Results for crystals of space group I4/mcm: volumes per atom

The table lists volumes per atom for 14 crystals of space group I4/mcm, calculated with r2SCAN in the unnamed plane-wave code. The column for mean atomic mass is derived from the composition alone.

```
crystal	mean atomic mass (u)	volume per atom (Å³)
InRuSn4	115.1	23.23
CuSi2	39.9	13.65
CuSn2	100.3	20.83
CdPbS2	95.9	22.75
Zn2Ag	79.5	16.85
RbIn2Au4	157.6	23.84
Al5Pt	55.0	16.80
Al5Pd	40.2	16.80
Ti5AlSb2	63.7	17.80
PbS2	90.4	23.82
TiSb2	97.1	21.68
AlPd3	86.6	14.56
Hf2Al	128.0	20.24
Al5Ni	32.3	15.48
```

The largest volume per atom in the table belongs to RbIn2Au4 (23.84 Å³), the smallest to CuSi2 (13.65 Å³). In general, where the mean atomic mass is higher, the volume per atom is larger too. The tendency does not hold for Hf2Al compared with PbS2. Although the mean atomic mass of Hf2Al is higher (128.0 u against 90.4 u), its volume per atom, 20.24 Å³, is smaller than the 23.82 Å³ of PbS2. AlPd3 and Al5Pt also run counter to the tendency. Of the two, AlPd3 has the higher mean atomic mass (86.6 u versus 55.0 u), while its volume per atom is smaller (14.56 Å³ versus 16.80 Å³).